On the gap between filled and empty levels and maximum atomic spin moment of nitrogen-doped crystals that contain oxygen

The following table holds calculated gap between filled and empty levels and maximum atomic spin moment for 10 nitrogen-doped crystals that contain oxygen. The calculations used WC and were run in SIESTA. All structures used here had first been relaxed with PBEsol.

```
crystal  crystal structure                     defect  gap between filled and empty levels (eV)  max. spin moment of an atom (μB)
ZnHgO2                P3m1  N-doped, cell of 36 atoms                                       0.0                               0.2
Bi2SO2              I4/mmm  N-doped, cell of 25 atoms                                       0.0                               0.2
MgZnO2                R-3m  N-doped, cell of 28 atoms                                       0.0                               0.5
ZrSO                 P2_13  N-doped, cell of 24 atoms                                       0.1                               0.6
MgTa2O6             Pmn2_1  N-doped, cell of 36 atoms                                       0.6                               0.7
SiO2              P4_2/mnm  N-doped, cell of 24 atoms                                       0.7                               0.8
SnSiO4              C222_1  N-doped, cell of 24 atoms                                       1.1                               0.8
HfO2              P4_2/mnm  N-doped, cell of 24 atoms                                       0.7                               0.8
TiO2                  Pnma  N-doped, cell of 24 atoms                                       0.4                               0.8
Cs3CuO            P6_3/mmc  N-doped, cell of 30 atoms                                       0.5                               0.9
```

A larger gap between filled and empty levels is, for the most part, accompanied by a larger maximum atomic spin moment. N-doped SiO2 and N-doped Cs3CuO go against this tendency: N-doped SiO2 has the larger gap between filled and empty levels of the two (0.7 eV against 0.5 eV), yet its maximum atomic spin moment, 0.8 μB, is smaller than that of N-doped Cs3CuO, 0.9 μB.